Table of lattice parameter c and volume per atom for crystals of space group P-31m

Each row is one of 8 crystals of space group P-31m. The columns hold lattice parameter c and volume per atom. The values come from SevenNet-0 calculations run in SevenNet.

| crystal | c (Å) | volume per atom (Å³) |
|---|---|---|
| NiSb2O6 | 4.53 | 11.847 |
| Fe2N | 4.33 | 9.386 |
| Nb2N | 5.00 | 13.778 |
| ThHf2O6 | 4.98 | 14.240 |
| BaSb2O6 | 5.85 | 16.370 |
| CaSb2O6 | 5.12 | 13.910 |
| Na5Pb2O6 | 6.48 | 15.969 |
| NiP2O6 | 4.57 | 8.917 |

- The lattice parameters c mostly follow the volumes per atom. A crystal with a larger volume per atom usually has a larger lattice parameter c.
- Compare NiSb2O6 with NiP2O6. The volume per atom of NiSb2O6, 11.847 Å³, is larger than the 8.917 Å³ of NiP2O6. The lattice parameter c of NiSb2O6, 4.53 Å, is smaller than the 4.57 Å of NiP2O6. This goes against the tendency.
- The volume per atom ranges from 8.917 Å³ for NiP2O6 to 16.370 Å³ for BaSb2O6.